Calculated volume per atom, elastic constant C13 and longitudinal speed of sound are given for 9 crystals of three elements, using MACE-MPA-0 as implemented in MACE 0.3.16.

```
crystal	volume per atom (Å³)	C13 (GPa)	longitudinal speed of sound (km/s)
Ta3W3N4 (P4mm)	11.70	194.67	5.10
Na4RuO4 (I4/m)	13.94	29.66	4.70
NbPO5 (P4/nmm)	12.81	41.86	6.60
Al4Ga3As7 (R3m)	23.48	43.99	5.36
GePb2C (P3m1)	24.99	38.88	2.98
Zn2TeSe (P-6m2)	21.70	45.71	3.37
GaFe6Ge2 (P-62m)	12.59	129.32	5.01
NbVC2 (P4/mmm)	10.28	134.83	8.93
TiAlN2 (P3m1)	11.27	141.60	8.46
```

Crystals with a larger volume per atom tend to have a lower elastic constant C13. This does not hold for Ta3W3N4 and NbVC2: Ta3W3N4 has the larger volume per atom (11.70 Å³ against 10.28 Å³), but its elastic constant C13 is higher (194.67 GPa against 134.83 GPa). A further exception is Al4Ga3As7: its volume per atom of 23.48 Å³ is larger than the 13.94 Å³ of Na4RuO4, yet its elastic constant C13 of 43.99 GPa is higher than that of Na4RuO4 (29.66 GPa). NbPO5 and GaFe6Ge2 have nearly equal volumes per atom (12.81 Å³ and 12.59 Å³) but clearly different elastic constants C13 (41.86 GPa and 129.32 GPa). Volumes per atom range from 10.28 Å³ for NbVC2 to 24.99 Å³ for GePb2C.